We start from a table of 16 crystals with the rock-salt structure. The columns give the density and volume per atom, which were obtained from SevenNet-0+D3(BJ) calculations run in SevenNet 0.13.0. The mean atomic mass is not a result of the calculations. It follows directly from the chemical formula.

| crystal | density (g/cm³) | volume per atom (Å³) | mean atomic mass (u) |
|---|---|---|---|
| LiF | 2.68 | 8.03 | 13.0 |
| AlN | 4.16 | 8.17 | 20.5 |
| NaF | 2.82 | 12.37 | 21.0 |
| NaCl | 2.23 | 21.72 | 29.2 |
| KCl | 2.01 | 30.78 | 37.3 |
| ZnO | 6.79 | 9.95 | 40.7 |
| GaN | 7.25 | 9.59 | 41.9 |
| MgSe | 4.27 | 20.08 | 51.6 |
| KBr | 2.81 | 35.14 | 59.5 |
| CaSe | 3.91 | 25.29 | 59.5 |
| LiI | 4.41 | 25.19 | 66.9 |
| CsF | 4.58 | 27.55 | 76.0 |
| KI | 3.19 | 43.24 | 83.0 |
| CaTe | 4.45 | 31.32 | 83.8 |
| CsBr | 3.66 | 48.27 | 106.4 |
| BaSe | 5.04 | 35.65 | 108.2 |

In most rows, the volume per atom is larger when the mean atomic mass is higher. This is a tendency rather than a strict rule. A departure from this is found for GaN and NaCl. Although the mean atomic mass of GaN is higher (41.9 u versus 29.2 u), its volume per atom is smaller (9.59 Å³ versus 21.72 Å³). Of all the crystals listed, CsBr has the largest volume per atom, 48.27 Å³, while LiF has the smallest, 8.03 Å³.